## A table of volume per atom and density for crystals of space group Pm

This table gives calculated volume per atom and density for 18 crystals of space group Pm. The calculations used LAK and were run in VASP.

```
crystal      volume per atom (Å³)  density (g/cm³)
NiPtIr2Si4                  14.21             11.0
TaNbCN                      11.44             10.9
PdPt3Si4                    15.40             10.8
NbPt4MoSi6                  15.36             10.3
Hf2Ni2Si3Ge                 15.55              8.4
HfNb3Si3Ge                  16.42              7.8
CoNi2Si2Ge                  12.04              7.0
Ti2TaNi2Si3                 14.34              6.9
NbVCN                       10.31              6.8
AlIn3N4                     14.61              6.1
Zr2Ni2Si3Ge                 15.80              6.0
AlIn3Sb4                    35.70              5.0
AlIn3As4                    28.18              4.9
Ga4SbAs2P                   24.77              4.9
Y3Sc3FeSbP                  23.50              4.8
AlIn3P4                     25.10              4.1
Si7Ge                       20.78              2.7
K2GeSnCl6                   29.80              2.7
```

Of all entries, AlIn3Sb4 has the largest volume per atom (35.70 Å³) and NbVCN the smallest volume per atom (10.31 Å³). On the whole, the density drops as the volume per atom rises, though not in every case. PdPt3Si4 and NbVCN go against this. PdPt3Si4 has the larger volume per atom (15.40 Å³ against 10.31 Å³), yet its density is higher (10.8 g/cm³ against 6.8 g/cm³). PdPt3Si4 has more room per atom than NbVCN, yet it is denser. Its atoms are simply heavier on average: 100 u for PdPt3Si4, 42 u for NbVCN. Another exception is AlIn3Sb4 compared with Si7Ge. Its volume per atom is larger, 35.70 Å³ against 20.78 Å³. Its density, at 5.0 g/cm³, is nonetheless higher than that of Si7Ge, at 2.7 g/cm³. AlIn3Sb4 is the denser of the two although it has the larger volume per atom. The reason is that its atoms are heavier on average, 107 u against 34 u for Si7Ge. In the table, 3 crystals contain antimony. Their mean volume per atom is 27.99 Å³, compared with 17.29 Å³ for the rest. NiPtIr2Si4 and Ti2TaNi2Si3 are almost level in volume per atom, at 14.21 Å³ and 14.34 Å³. In density they are well apart, at 11.0 g/cm³ and 6.9 g/cm³.